Computed band gap, density, volume per atom and effective hole mass for a set of crystals that contain beryllium

The table lists the band gap, density, volume per atom and effective hole mass of 14 crystals that contain beryllium, calculated with r2SCAN in VASP.

| crystal | band gap (eV) | density (g/cm³) | volume per atom (Å³) | hole mass (mₑ) |
|---|---|---|---|---|
| BeIn2P2S (P-6m2) | 0.466 | 4.05 | 22.8 | 0.37 |
| Mg2BeCd2HgTe6 (Pm) | 1.543 | 5.33 | 32.4 | 0.29 |
| CaBe6CdS8 (P-42m) | 3.413 | 2.74 | 17.6 | 0.97 |
| Zn3BeS4 (P3m1) | 3.218 | 3.78 | 18.3 | 0.53 |
| ZnBeSn2As4 (I-42m) | 0.469 | 5.34 | 23.8 | 0.11 |
| Zn3Be2TeS4 (R3m) | 1.893 | 4.08 | 19.1 | 0.37 |
| Be4Te3Se (P-4m2) | 2.303 | 4.85 | 21.3 | 0.32 |
| BeCd4Te3Se2 (Cm) | 1.087 | 5.57 | 29.8 | 0.28 |
| Be2SiGeAsP3 (P1) | 1.001 | 3.38 | 17.6 | 0.27 |
| BePb2SeS2 (P3m1) | 0.870 | 5.77 | 27.2 | 0.63 |
| Be2GeSnP4 (I-4) | 1.183 | 3.71 | 18.7 | 0.25 |
| ZnBe2F6 (C222) | 6.648 | 2.45 | 14.9 | 3.82 |
| Be2GeSnAs4 (I-4) | 0.939 | 5.02 | 21.1 | 0.18 |
| BeHgS2 (R3m) | 1.204 | 5.77 | 19.7 | 0.41 |

Mg2BeCd2HgTe6 and ZnBeSn2As4 have nearly the same density (5.33 g/cm³ and 5.34 g/cm³) but clearly different volume per atom (32.4 Å³ and 23.8 Å³). Crystals with a higher density mostly have a larger volume per atom as well. The tendency fails for BeHgS2 and Mg2BeCd2HgTe6. Although BeHgS2 has the higher density (5.77 g/cm³ against 5.33 g/cm³), its volume per atom is smaller (19.7 Å³ against 32.4 Å³). Density equals mean atomic mass over volume per atom. In units of u and Å³ this ratio must be multiplied by 1.6605 to give g/cm³. Mean density: 5.40 g/cm³ for the 3 crystals that contain selenium, 4.15 g/cm³ for the rest.